The table lists the formation energy and volume per atom of 16 crystals of space group R3m, calculated with r2SCAN in the unnamed code. The mean atomic mass was not calculated with the method above. It follows from the chemical formula.

```
crystal	formation energy (eV/atom)	volume per atom (Å³)	mean atomic mass (u)
B5As2PN2	-0.062	10.16	26.3
Al4P3N	-0.699	17.84	26.9
MgZn3O4	-1.928	11.80	35.6
Si3GeSn2C4	0.426	14.51	44.2
GaInCuO4	-1.548	11.54	44.6
CaSiGe	-0.484	23.11	46.9
ZnGaTlO4	-1.478	12.22	57.6
CuGeAsS	-0.277	20.05	60.8
VWCS	-0.409	12.30	69.7
ZrTiGe	-0.285	20.27	70.6
Si3Ge4Pb	0.146	23.61	72.7
In5Sb2AsP2	-0.272	29.97	95.4
TaC	-0.220	13.92	96.5
GaInBiP	-0.187	28.64	106.1
Zn2Cd3Te5	-0.546	32.52	110.6
Re3WTe4S4	-0.484	21.86	115.1
```

Among these crystals, the volume per atom is largest for Zn2Cd3Te5 (32.52 Å³) and smallest for B5As2PN2 (10.16 Å³). The mean atomic mass and the volume per atom tend to rise together: a higher mean atomic mass usually goes with a larger volume per atom. TaC and CaSiGe break the pattern. The mean atomic mass is 96.5 u for TaC and 46.9 u for CaSiGe, yet the volume per atom of TaC, 13.92 Å³, is smaller than the 23.11 Å³ of CaSiGe. Although In5Sb2AsP2 and TaC are close in mean atomic mass (95.4 u against 96.5 u), their volumes per atom are clearly apart: 29.97 Å³ for In5Sb2AsP2 and 13.92 Å³ for TaC.